For 11 crystals of three elements, minimum direct gaps were computed with PBE, using VASP, and are collected below. The geometries used here come from an earlier relaxation with PBEsol. The column for mean atomic mass is fixed by each formula and was not calculated.

```
crystal           minimum direct gap (eV)  mean atomic mass (u)
LiAsF6 (R-3)                          5.1                  24.5
ScAlN2 (R-3m)                         2.6                  25.0
SrCaO4 (I422)                         3.1                  31.9
GeSnO4 (P-42_1m)                      1.0                  42.6
Sn2OF5 (C2/m)                         2.5                  43.6
AlGa3P4 (Cm)                          1.5                  45.0
HfSiO4 (P2)                           4.7                  45.1
CoAgO2 (R-3m)                         0.5                  49.7
ZnTe2O5 (Pbcn)                        2.3                  50.1
ZrHfO4 (Pc)                           4.3                  55.6
Sr5Br8Cl2 (P4/n)                      4.7                  76.5
```

Across these crystals, minimum direct gap and mean atomic mass do not follow each other in any evident way. The largest minimum direct gap in the table belongs to LiAsF6 (5.1 eV), the smallest minimum direct gap to CoAgO2 (0.5 eV).